# Calculated mean nearest-neighbour distance, density and Poisson's ratio of crystals that contain aluminium

Listed here are 13 crystals that contain aluminium with their mean nearest-neighbour distance, density and Poisson's ratio, each obtained from a SevenNet-l3i5 calculation in SevenNet.

| crystal | structure | mean nearest-neighbour distance (Å) | density (g/cm³) | Poisson's ratio |
|---|---|---|---|---|
| Al3GaTeSeS2 | P1 | 2.38 | 3.3 | 0.303 |
| AlGaI6O18 | P3 | 1.85 | 4.8 | 0.253 |
| AlNi | CsCl type | 2.50 | 5.9 | 0.373 |
| MgZnAl4O8 | Cm | 1.91 | 3.8 | 0.340 |
| AlCoCuIr | I-4m2 | 2.58 | 11.2 | 0.401 |
| MnAlCoNi | P4mm | 2.44 | 7.1 | 0.370 |
| AlGaCu2O4 | P2/m | 1.90 | 5.6 | 0.326 |
| Al4CoNi2Cu | Pmmm | 2.50 | 5.9 | 0.371 |
| GaAlAs2 | P4/mmm | 2.67 | 5.4 | 0.346 |
| Li2TiAl | Heusler | 2.69 | 2.4 | 0.255 |
| Al2GaInSe6 | R3 | 2.55 | 5.2 | 0.410 |
| AlGa4InAs6 | P3m1 | 2.51 | 4.9 | 0.286 |
| LaYAl2O6 | P2_1/c | 1.87 | 4.7 | 0.290 |

For Poisson's ratio, the range runs from 0.253 for AlGaI6O18 up to 0.410 for Al2GaInSe6. With some exceptions, the crystals whose Poisson's ratio is higher also show a higher density.

Against this trend, Al2GaInSe6 has a higher Poisson's ratio than MnAlCoNi (0.410 and 0.370), but its density of 5.2 g/cm³ is lower than the 7.1 g/cm³ of MnAlCoNi. Of the crystals listed, 3 contain cobalt. Their mean Poisson's ratio is 0.381, while the remaining ones average 0.318.